Calculated gap between filled and empty levels and maximum atomic spin moment of point defects in crystals that contain germanium

In this exercise we work with 6 point defects in crystals that contain germanium, whose gap between filled and empty levels and maximum atomic spin moment were computed at the revPBE level in SIESTA. All geometries come from an earlier relaxation with PBE.

<table>
<tr><th>crystal</th><th>crystal structure</th><th>defect</th><th>gap between filled and empty levels (eV)</th><th>max. spin moment of an atom (μB)</th></tr>
<tr><td>HfGeO4</td><td>I4_1/a</td><td>Bi-doped, cell of 24 atoms</td><td>0.000</td><td>0.17</td></tr>
<tr><td>Ga4GeO8</td><td>C2/m</td><td>Zn-doped, cell of 26 atoms</td><td>0.000</td><td>0.18</td></tr>
<tr><td>GeSnP4O14</td><td>P1</td><td>25% Si</td><td>0.000</td><td>0.29</td></tr>
<tr><td>Al2Ga2GeO8</td><td>Cm</td><td>Al vacancy (6-fold site), cell of 25 atoms</td><td>0.075</td><td>0.68</td></tr>
<tr><td>Si3Ge3N8</td><td>P-6</td><td>C-doped, cell of 42 atoms</td><td>0.784</td><td>0.73</td></tr>
<tr><td>SiGeO4</td><td>Cmmm</td><td>Fe-doped, cell of 24 atoms</td><td>0.413</td><td>1.64</td></tr>
</table>

Next, set maximum atomic spin moment against gap between filled and empty levels. On the whole, the crystals with a larger maximum atomic spin moment are those with a larger gap between filled and empty levels. Against the tendency, Fe-doped SiGeO4 combines a larger maximum atomic spin moment than C-doped Si3Ge3N8 (1.64 μB against 0.73 μB) with a gap between filled and empty levels that is smaller (0.413 eV against 0.784 eV).